This memo covers 7 crystals that contain tellurium. For each, net spin moment per atom and degree of spin polarisation near the Fermi level were calculated with LAK, using VASP 6.6.1. The input structures had already been relaxed using PBE+D3(BJ).

| crystal | structure | net moment per atom (μB) | degree of spin polarisation (%) |
|---|---|---|---|
| ReMoTeS3 | P3m1 | 0.15 | 79.0 |
| ReWTeS3 | P3m1 | 0.15 | 75.0 |
| Cr4Te3Se | P4mm | 0.14 | 40.0 |
| Mn4Te3Se | P4mm | 1.32 | 38.2 |
| ScVTe2Se2 | P-6m2 | 0.23 | 35.2 |
| Re2TeSeS2 | P3m1 | 0.24 | 26.1 |
| Fe4Te3Se | P4mm | 1.30 | 0.8 |

The degree of spin polarisation near the Fermi level of ReMoTeS3 is the highest in the set (79.0 %). The degree of spin polarisation near the Fermi level of Fe4Te3Se is the lowest (0.8 %). Crystals with a larger net spin moment per atom mostly have a lower degree of spin polarisation near the Fermi level. Compare Mn4Te3Se and Re2TeSeS2. Net spin moment per atom: 1.32 μB and 0.24 μB. Degree of spin polarisation near the Fermi level: 38.2 % and 26.1 %. So Mn4Te3Se has the larger net spin moment per atom but the higher degree of spin polarisation near the Fermi level. The net spin moment per atom of Mn4Te3Se is 1.32 μB, close to the 1.30 μB of Fe4Te3Se. The degree of spin polarisation near the Fermi level is not close: 38.2 % for Mn4Te3Se, 0.8 % for Fe4Te3Se.